## Crystals of space group P4/mmm that contain oxygen: volume per atom, band gap and density

We calculated the volume per atom, band gap and density of 9 crystals of space group P4/mmm that contain oxygen with r2SCAN, using VASP 6.6.1, and collected the results in the table below. We list the mean atomic mass for reference. It is taken from the formula rather than computed.

| crystal | volume per atom (Å³) | mean atomic mass (u) | band gap (eV) | density (g/cm³) |
|---|---|---|---|---|
| SrPbO2 | 17.46 | 81.7 | 0.541 | 7.8 |
| YNbPb2O6 | 14.72 | 69.2 | 1.497 | 7.8 |
| Ba2ZrHfO6 | 14.66 | 64.0 | 3.834 | 7.3 |
| La2TiPbO6 | 14.42 | 62.9 | 0.000 | 7.2 |
| La2YAlO6 | 13.40 | 49.0 | 2.283 | 6.1 |
| K3TaNb2O9 | 12.77 | 41.9 | 1.956 | 5.4 |
| Sr2NbFeO6 | 12.66 | 42.0 | 0.000 | 5.5 |
| K2TaVO6 | 11.92 | 40.6 | 0.265 | 5.7 |
| NaO | 10.21 | 19.5 | 0.000 | 3.2 |

Crystals with a higher mean atomic mass tend to have a larger volume per atom as well, though not in every case. One exception is Sr2NbFeO6 compared with K3TaNb2O9: Sr2NbFeO6 has the higher mean atomic mass of the two (42.0 u against 41.9 u), yet its volume per atom is smaller (12.66 Å³ against 12.77 Å³). On average, the volume per atom is 15.53 Å³ for the 3 crystals that contain lead and 12.60 Å³ for all others.